Crystals of space group R3m: formation energy and elastic constant C33

The table lists formation energy and elastic constant C33 for 20 crystals of space group R3m, calculated with PET-OMAD-S+D3(BJ) in UPET.

\begin{tabular}{lrr}
\hline
crystal & formation energy (eV/atom) & C33 (GPa) \\
\hline
Mg5TeS4 & -1.32 & 84 \\
Mg2Cd2TeS3 & -0.94 & 88 \\
MgZnSe2 & -0.87 & 98 \\
ScBi2SbS6 & -0.84 & 63 \\
Y2Al2In3N7 & -0.83 & 378 \\
Zn7Se3S4 & -0.75 & 135 \\
Al2SeS & -0.74 & 50 \\
ScAsTe2Se & -0.73 & 105 \\
ZnSiN2 & -0.69 & 382 \\
Cd5Te2Se2S & -0.41 & 83 \\
BiSb3S6 & -0.40 & 58 \\
Al2TeSe & -0.38 & 53 \\
Zn2PBr & -0.36 & 55 \\
Ga5In2P7 & -0.29 & 156 \\
ZnGeN2 & -0.21 & 323 \\
WPBr & -0.20 & 78 \\
Si4GeC5 & -0.17 & 520 \\
In5SbP4 & -0.09 & 115 \\
AsPTe2Se & -0.01 & 67 \\
HfSiC2 & 0.00 & 346 \\
\hline
\end{tabular}

Within these crystals, formation energy says little about elastic constant C33. Formation energy ranges from -1.32 eV/atom for Mg5TeS4 to 0.00 eV/atom for HfSiC2. Similar formation energy does not mean similar elastic constant C33. ScBi2SbS6: -0.84 eV/atom, 63 GPa. Y2Al2In3N7: -0.83 eV/atom, 378 GPa.